## On the work function and surface energy of films that contain copper

For 17 films that contain copper, the work function and surface energy were calculated with PBEsol in VASP, and the results are collected in the following table.

| crystal | crystal structure | film | work function (eV) | surface energy (J/m²) |
|---|---|---|---|---|
| CuAu3(110) | P4/mmm | 4.1 Å | 5.331 | 1.325 |
| La2CoCuO6(11-20) | R-3 | 5.5 Å | 5.196 | 0.907 |
| CuSe2(010) | Pnnm | 6.1 Å | 5.195 | 0.222 |
| NiCu(110) | CsCl type | 5.9 Å | 5.147 | 2.119 |
| Cu3Au(111) | Cu3Au type | 8.6 Å | 4.960 | 1.358 |
| MgZnCuO3(11-20) | P3m1 | 4.8 Å | 4.938 | 1.097 |
| AlNiCu(110) | I4mm | 6.2 Å | 4.813 | 1.631 |
| NiCu2(001) | I4/mmm | 21.1 Å | 4.766 | 1.825 |
| Ni3Cu4(100) | C2/m | 12.3 Å | 4.754 | 2.106 |
| VCoCu(010) | Imm2 | 3.5 Å | 4.556 | 2.859 |
| CuAg(001) | C2/m | 12.9 Å | 4.484 | 1.294 |
| Al2Cu(110) | antifluorite | 4.0 Å | 4.479 | 1.391 |
| CoCu2Ag(11-20) | P-6m2 | 5.2 Å | 4.420 | 1.565 |
| Al4CuPt(100) | I422 | 6.1 Å | 4.394 | 1.562 |
| In2CuAu(10-10) | P-3m1 | 3.6 Å | 4.113 | 0.802 |
| CoCuSi2(010) | Pmc2_1 | 11.3 Å | 4.089 | 1.864 |
| LaInCu2(110) | Heusler | 7.2 Å | 3.233 | 1.091 |

The work function and the surface energy do not appear to be related in any clear way for the crystals listed here. At one end of the range lies VCoCu(010), with a surface energy of 2.859 J/m², and at the other end lies CuSe2(010), with a surface energy of 0.222 J/m². A nearly equal work function is found for La2CoCuO6(11-20) (5.196 eV) and NiCu(110) (5.147 eV), whereas the surface energy is 0.907 J/m² for the former and 2.119 J/m² for the latter. The mean surface energy is 1.920 J/m² among the 4 crystals that contain nickel and 1.334 J/m² among the remaining ones.